# Change in volume per atom and substitution energy for a set of point defects in crystals that contain magnesium

The following table gives calculated values of change in volume per atom and substitution energy for 19 point defects in crystals that contain magnesium. All values were obtained with PET-OMat-S in UPET.

| crystal | crystal structure | defect | change in volume (%) | substitution energy (eV) |
|---|---|---|---|---|
| MgPd2Pt5 | I4/mmm | In-doped, cell of 32 atoms | 0.99 | -1.14 |
| MgIn2 | I4/mmm | Ag-doped, cell of 27 atoms | -0.74 | 0.18 |
| Mg4AlSb | R-3m | Pb-doped, cell of 24 atoms | 1.86 | 0.32 |
| LiMg7 | P-6m2 | Si-doped, cell of 32 atoms | -1.50 | 0.36 |
| SrCa3Mg8 | P3m1 | Na-doped, cell of 36 atoms | -0.29 | 0.41 |
| Mg2AlAgTe4 | I-42m | Cd-doped, cell of 40 atoms | 0.94 | 0.43 |
| Mg2SeS | F-43m | Cl-doped, cell of 32 atoms | 0.92 | 0.51 |
| MgCd2SeS2 | Cm | Br-doped, −2.4% biaxial strain in the (11-20) plane, cell of 24 atoms | 2.03 | 0.63 |
| Mg6InAg | P4/mmm | Mn-doped, cell of 32 atoms | -1.77 | 0.64 |
| Mg2Zn2SeS3 | P3m1 | Br-doped, +1.6% biaxial strain in the (0001) plane, cell of 32 atoms | 0.84 | 0.81 |
| Mg4Pd3 | R-3 | Ag-doped, cell of 28 atoms | 1.06 | 0.95 |
| MgZn2Hg2Te5 | I-4m2 | Al-doped, cell of 50 atoms | -0.24 | 0.99 |
| MgCuP | Pnma | Cd-doped, cell of 24 atoms | 3.92 | 1.43 |
| BaMg2Bi2 | P-3m1 | Cs-doped, cell of 30 atoms | 1.43 | 1.59 |
| MgPd5P | P4/mmm | Cu-doped, cell of 28 atoms | -0.87 | 1.91 |
| MgHgS2 | Cm | Cu-doped, cell of 32 atoms | -1.45 | 2.86 |
| MgCdSeS | Pmm2 | N-doped, cell of 32 atoms | -2.74 | 2.87 |
| MgZnCd2S2O2 | Amm2 | N-doped, cell of 32 atoms | -2.91 | 3.21 |
| Mg2ZnO3 | P-3m1 | Bi-doped, cell of 24 atoms | 8.81 | 4.26 |

Within this set of crystals, the substitution energy does not appear to depend on the change in volume per atom in any systematic way. Bi-doped Mg2ZnO3 stands at the upper end of the range, with a substitution energy of 4.26 eV, and In-doped MgPd2Pt5 at the lower end, with -1.14 eV. Separating out the 4 crystals that contain zinc gives a mean substitution energy of 2.32 eV for this group and 0.93 eV for the others.